Calculated maximum shift of a host atom, defect formation energy, maximum gap near the Fermi level and outward shift of the neighbours of gallium vacancies in crystals that contain arsenic

Here we have calculated the maximum shift of a host atom, defect formation energy, maximum gap near the Fermi level and outward shift of the neighbours for 8 gallium vacancies in crystals that contain arsenic, using PBEsol as the method and GPAW 26.7.0 as the program, and collected the results in a table.

| crystal | crystal structure | defect | max. shift of a host atom (Å) | defect formation energy (eV) | max. gap near the Fermi level (eV) | mean outward shift of neighbours (Å) |
|---|---|---|---|---|---|---|
| AlGa4As5 | R3m | Ga vacancy (site 3 of 4), cell of 29 atoms | 0.278 | 3.31 | 0.3 | -0.27 |
| GaAs | zinc blende | Ga vacancy, cell of 53 atoms | 0.262 | 2.41 | 0.3 | -0.26 |
| AlGaInAs3 | Imm2 | Ga vacancy, cell of 29 atoms | 0.372 | 3.45 | 0.5 | -0.29 |
| Al3Ga2As5 | R3m | Ga vacancy (site 1 of 2), cell of 29 atoms | 0.283 | 3.40 | 0.5 | -0.27 |
| AlGa2As3 | Imm2 | Ga vacancy, cell of 29 atoms | 0.313 | 3.52 | 0.8 | -0.28 |
| GaAlAs2 | R3m | Ga vacancy, cell of 27 atoms | 0.294 | 3.58 | 0.8 | -0.28 |
| Al5Ga2As7 | C2 | Ga vacancy, cell of 27 atoms | 0.350 | 3.71 | 1.1 | -0.27 |
| Al2GaAs3 | Cc | Ga vacancy, cell of 35 atoms | 0.296 | 3.72 | 1.2 | -0.22 |

There is a clear trend between the defect formation energy and the maximum gap near the Fermi level. On the whole, the crystals with a higher defect formation energy also show a larger maximum gap near the Fermi level. The defect energies shown are for neutral defects, with atoms exchanged with the pure elements.